### Density and volume per atom for a set of elemental crystals

We calculated the density and volume per atom of 10 elemental crystals. The method was BLYP+D3(BJ), and the program was VASP.

```
crystal  structure  density (g/cm³)  volume per atom (Å³)
Sb           Pm-3m              6.9                 29.18
Sb          I4/mmm              7.4                 27.46
In             bcc              7.0                 27.25
Ge          P6/mmm              6.2                 19.35
Ge            Cmcm              6.3                 19.29
Ga            C2/c              6.2                 18.76
Zn             bcc              7.4                 14.64
O          diamond              2.4                 10.98
Be             bcc              2.2                  6.84
C         P6_3/mmc              3.5                  5.69
```

In most cases, a crystal with a larger volume per atom also has a higher density. This is a tendency, not a law. Zn and Ge (P6/mmm) are a counterexample. With 19.35 Å³ against 14.64 Å³, Ge (P6/mmm) has the larger volume per atom. But its density is lower: 6.2 g/cm³, against 7.4 g/cm³ for Zn. Density is the mean atomic mass divided by the volume per atom. With the mass in u and the volume in Å³, multiply by 1.6605 to get g/cm³. The volume per atom ranges from 5.69 Å³ for C to 29.18 Å³ for Sb (Pm-3m).